Calculations with PBEsol in the unnamed code gave the outward shift of the neighbours and maximum atomic spin moment of 7 point defects in crystals that contain yttrium, which are listed in the table.

```
crystal	crystal structure	defect	mean outward shift of neighbours (Å)	max. spin moment of an atom (μB)
SmY	P-6m2	Y vacancy (site 1 of 2), cell of 31 atoms	-0.034	6.0
Y2Mn2O7	Fd-3m	Y vacancy, cell of 43 atoms	-0.067	2.4
CeYAg2Se4	C2/m	Ag vacancy, cell of 31 atoms	0.029	0.8
Y2TaNbO8	C2	Y vacancy (site 2 of 2), cell of 23 atoms	0.150	0.5
YSiTe3	–	Si-on-Te antisite, sheet, cell of 40 atoms	-0.018	0.5
LaLuY2O6	Pm	Y vacancy (4-fold site), cell of 29 atoms	0.392	0.5
YNbO4	P2/c	Y vacancy, cell of 23 atoms	0.167	0.5
```

Where the outward shift of the neighbours was larger, the maximum atomic spin moment was usually smaller. Against this, the Y vacancy in SmY had a larger outward shift of the neighbours than the Y vacancy in Y2Mn2O7 (−0.034 Å and −0.067 Å), while its maximum atomic spin moment was larger (6.0 μB and 2.4 μB). The outward shift of the neighbours was largest for the Y vacancy in LaLuY2O6, with 0.392 Å, and smallest for the Y vacancy in Y2Mn2O7, with −0.067 Å. Averaged over the 4 crystals that contain oxygen, the outward shift of the neighbours was 0.161 Å, against −0.008 Å for the rest.